We look at the effective hole mass, volume per atom and formation energy of 11 crystals that contain oxygen. The numbers are calculated, not measured. The method is r2SCAN, and the program is VASP.

| crystal | hole mass (mₑ) | volume per atom (Å³) | formation energy (eV/atom) |
|---|---|---|---|
| Sr2SiGeO6 (Pmma) | 1.125 | 10.428 | -2.746 |
| HfTi3O8 (C2/m) | 2.327 | 10.925 | -3.478 |
| HfTi3O8 (Immm) | 2.185 | 10.938 | -3.477 |
| InMoO4 (Cmmm) | 1.456 | 12.086 | -2.000 |
| Ba2CaTi3O9 (P-3m1) | 1.183 | 12.357 | -3.430 |
| Zn3CdO4 (I-42m) | 0.400 | 12.883 | -1.519 |
| LuHfNO2 (Pmma) | 0.524 | 13.344 | -2.750 |
| Y3NbO7 (Cmmm) | 1.534 | 13.431 | -3.657 |
| NaZr2BiO6 (R3) | 3.468 | 13.659 | -2.869 |
| BaZrHfPbO6 (I-4) | 1.180 | 14.319 | -3.245 |
| Ca8Bi3SbO2 (Amm2) | 0.242 | 26.377 | -1.770 |

Crystals with a larger effective hole mass mostly have a lower formation energy. This is a tendency, not a strict rule. Compare NaZr2BiO6 with Y3NbO7. The effective hole mass of NaZr2BiO6 is larger, 3.468 mₑ against 1.534 mₑ. But the formation energy of NaZr2BiO6 is higher, -2.869 eV/atom against -3.657 eV/atom. InMoO4 and LuHfNO2 give another counterexample. Here InMoO4 has a larger effective hole mass than LuHfNO2, at 1.456 mₑ versus 0.524 mₑ. But the formation energy of InMoO4 is higher, at -2.000 eV/atom versus -2.750 eV/atom. Of all crystals in the table, NaZr2BiO6 has the largest effective hole mass, at 3.468 mₑ. The smallest effective hole mass belongs to Ca8Bi3SbO2, at 0.242 mₑ.